### Minimum direct gaps of crystals that contain nitrogen, a worked exercise

Consider the following 7 crystals that contain nitrogen. Their minimum direct gaps were calculated using VASP at the PBE0 level, and the results are given in the table. The crystal structures had been relaxed beforehand with LDA. The mean atomic mass is simply worked out from the formula, and so stands apart from the calculated values.

```
crystal     structure  minimum direct gap (eV)  mean atomic mass (u)
GaInN2           P3m1                    2.149                 53.14
AlGa2In3N6       P31m                    2.542                 49.58
ZrGe5N8          R-3m                    3.087                 40.46
Ge3N4            P31c                    4.705                 39.13
Mg2SiGeN4          Pc                    5.993                 25.67
AlN          wurtzite                    6.463                 20.49
BN           wurtzite                   10.818                 12.41
```

No crystal in the table exceeds the minimum direct gap of BN, which is 10.818 eV, and none falls below that of GaInN2, which is 2.149 eV. Sorting the crystals by minimum direct gap gives exactly the reverse of the order obtained by sorting them by mean atomic mass, with no exceptions.